**Values of density of states near the Fermi level and work function in films with (0001) faces**

Using SIESTA and PBE, we obtained the density of states near the Fermi level and work function of 8 films with (0001) faces, listed in the table that follows. Before the calculations reported here, each structure was relaxed with PBEsol.

```json
[
  {"crystal": "Y(0001)", "crystal structure": "–", "film": "11 Å, Y at the surface", "DOS within 0.2 eV of the Fermi level (states/eV per atom)": 2.222, "work function (eV)": 2.5},
  {"crystal": "Lu(0001)", "crystal structure": "hcp", "film": "8.0 Å", "DOS within 0.2 eV of the Fermi level (states/eV per atom)": 1.747, "work function (eV)": 2.7},
  {"crystal": "Ti(0001)", "crystal structure": "P6/mmm", "film": "13.0 Å", "DOS within 0.2 eV of the Fermi level (states/eV per atom)": 1.230, "work function (eV)": 2.9},
  {"crystal": "VAlO3(0001)", "crystal structure": "R-3", "film": "18.2 Å", "DOS within 0.2 eV of the Fermi level (states/eV per atom)": 0.625, "work function (eV)": 3.1},
  {"crystal": "Al(0001)", "crystal structure": "hcp", "film": "11.7 Å", "DOS within 0.2 eV of the Fermi level (states/eV per atom)": 0.421, "work function (eV)": 3.9},
  {"crystal": "NbSi2(0001)", "crystal structure": "P6_222", "film": "4.4 Å", "DOS within 0.2 eV of the Fermi level (states/eV per atom)": 0.553, "work function (eV)": 4.1},
  {"crystal": "TaGe2(0001)", "crystal structure": "P6_222", "film": "6.7 Å", "DOS within 0.2 eV of the Fermi level (states/eV per atom)": 0.933, "work function (eV)": 4.2},
  {"crystal": "CdAg3(0001)", "crystal structure": "P6_3/mmc", "film": "4.7 Å", "DOS within 0.2 eV of the Fermi level (states/eV per atom)": 0.293, "work function (eV)": 4.4}
]
```

CdAg3(0001) has the largest work function in the table, at 4.4 eV, and Y(0001) has the smallest work function, at 2.5 eV. The density of states near the Fermi level and the work function largely run against each other here: a higher density of states near the Fermi level usually comes with a smaller work function. Compare TaGe2(0001) and Al(0001). TaGe2(0001) has the higher density of states near the Fermi level, 0.933 states/eV per atom against 0.421 states/eV per atom, yet the work function of TaGe2(0001), at 4.2 eV, is larger than the 3.9 eV of Al(0001).